Calculated volume per atom and longitudinal speed of sound for crystals that contain nitrogen

The values of volume per atom and longitudinal speed of sound shown here for 11 crystals that contain nitrogen come from PBE calculations carried out in VASP. The mean atomic mass is not a calculated result. It follows directly from the chemical formula.

| crystal | structure | volume per atom (Å³) | longitudinal speed of sound (km/s) | mean atomic mass (u) |
|---|---|---|---|---|
| GaAl3N4 | Pm | 10.913 | 9.36 | 25.84 |
| Sc2AlGaN4 | P2/m | 10.330 | 8.71 | 30.33 |
| Sc5AlN6 | P31m | 13.034 | 8.40 | 27.98 |
| TaNbN2 | Pc | 10.942 | 7.53 | 75.47 |
| ScV2BrN2 | P-6m2 | 13.190 | 6.66 | 42.46 |
| Y2InN3 | Immm | 14.228 | 6.51 | 55.78 |
| TaN | NiAs type | 10.761 | 6.44 | 97.48 |
| Hf4CN3 | Pm-3m | 11.870 | 6.09 | 96.00 |
| Ca3GeN | Pm-3m | 22.444 | 5.88 | 41.37 |
| InBAsN | P3m1 | 15.313 | 5.75 | 53.64 |
| BaTeCNCl | P2_1/m | 28.456 | 2.64 | 65.28 |

- The longitudinal speed of sound is highest for GaAl3N4 and lowest for BaTeCNCl, at 9.36 km/s and 2.64 km/s respectively.
- There is a general tendency here: where the volume per atom is larger, the longitudinal speed of sound is usually lower.
- This does not hold for Sc5AlN6 and TaN. The volume per atom of Sc5AlN6 is larger (13.034 Å³ against 10.761 Å³), but its longitudinal speed of sound of 8.40 km/s is higher than the 6.44 km/s of TaN.
- The 3 crystals that contain aluminium have a mean longitudinal speed of sound of 8.82 km/s, compared with 5.94 km/s for the rest.
- GaAl3N4 and TaN have almost the same volume per atom (10.913 Å³ and 10.761 Å³), but their longitudinal speed of sound differs clearly: 9.36 km/s against 6.44 km/s.